The 11 crystals of two elements in the following table are characterised by their density of states near the Fermi level, Drude plasma energy and product of resistivity and mean free path, each value being the result of a calculation with PBE+rVV10L in VASP 6.6.1.

| crystal | structure | DOS within 0.2 eV of the Fermi level (states/eV per atom) | Drude plasma energy (eV) | resistivity × mean free path (×10⁻¹⁶ Ω m²) |
|---|---|---|---|---|
| NbN | WC type | 0.11 | 1.542 | 63.26 |
| TaAl3 | I4/mmm | 0.16 | 1.965 | 48.30 |
| TiRu | CsCl type | 0.26 | 4.768 | 15.36 |
| ScCd | CsCl type | 1.07 | 4.117 | 11.51 |
| ScAg | CsCl type | 0.85 | 4.884 | 10.52 |
| SnP | rock salt | 0.33 | 8.696 | 9.10 |
| SnSb | rock salt | 0.46 | 8.774 | 9.05 |
| Al2Pt | antifluorite | 0.40 | 7.941 | 8.24 |
| ScPt | CsCl type | 0.61 | 7.158 | 7.43 |
| AlNi | CsCl type | 0.42 | 7.126 | 7.39 |
| NbC | WC type | 0.83 | 5.383 | 7.09 |

Of the crystals listed, SnSb has the highest Drude plasma energy, 8.774 eV, and NbN the lowest, at 1.542 eV. The Drude plasma energy broadly moves against the product of resistivity and mean free path, so that crystals whose product of resistivity and mean free path is larger tend to have a Drude plasma energy that is lower. A departure from this tendency is seen for SnP and NbC. Of the two, SnP has the larger product of resistivity and mean free path, 9.10 ×10⁻¹⁶ Ω m² compared with 7.09 ×10⁻¹⁶ Ω m², whereas its Drude plasma energy, 8.696 eV, is higher than the 5.383 eV of NbC. SnSb and AlNi form another such case. The product of resistivity and mean free path of SnSb (9.05 ×10⁻¹⁶ Ω m²) is larger than that of AlNi (7.39 ×10⁻¹⁶ Ω m²), and still the Drude plasma energy of SnSb is higher, at 8.774 eV compared with 7.126 eV.